## A table of films with (0001) faces with their surface energy and mean nearest-neighbour distance

Calculations with CHGNet 0.3.0+D3(BJ) in the chgnet package give the surface energy and mean nearest-neighbour distance for the 7 films with (0001) faces in the table below.

| crystal | crystal structure | film | surface energy (J/m²) | mean nearest-neighbour distance (Å) |
|---|---|---|---|---|
| Ga2O3(0001) | R-3c | 6.7 Å | 0.865 | 1.880 |
| In2O3(0001) | R-3c | 4.9 Å | 1.057 | 2.051 |
| Ga2Se3(0001) | P6_122 | 16.0 Å | 0.194 | 2.425 |
| Te(0001) | P3_121 | 11.9 Å | 0.187 | 2.877 |
| Ge3N4(0001) | P6_3/m | 7.7 Å | 1.670 | 1.814 |
| LiNbO3(0001) | R-3 | 14.2 Å | 0.491 | 1.929 |
| Si3N4(0001) | P6_3/m | 5.9 Å | 2.597 | 1.672 |

The mean nearest-neighbour distance ranges from 1.672 Å for Si3N4(0001) up to 2.877 Å for Te(0001). If we compare two crystals, the one with the larger mean nearest-neighbour distance will in most cases have the lower surface energy. One exception: In2O3(0001) has a larger mean nearest-neighbour distance than Ga2O3(0001) (2.051 Å against 1.880 Å), while its surface energy is higher (1.057 J/m² against 0.865 J/m²).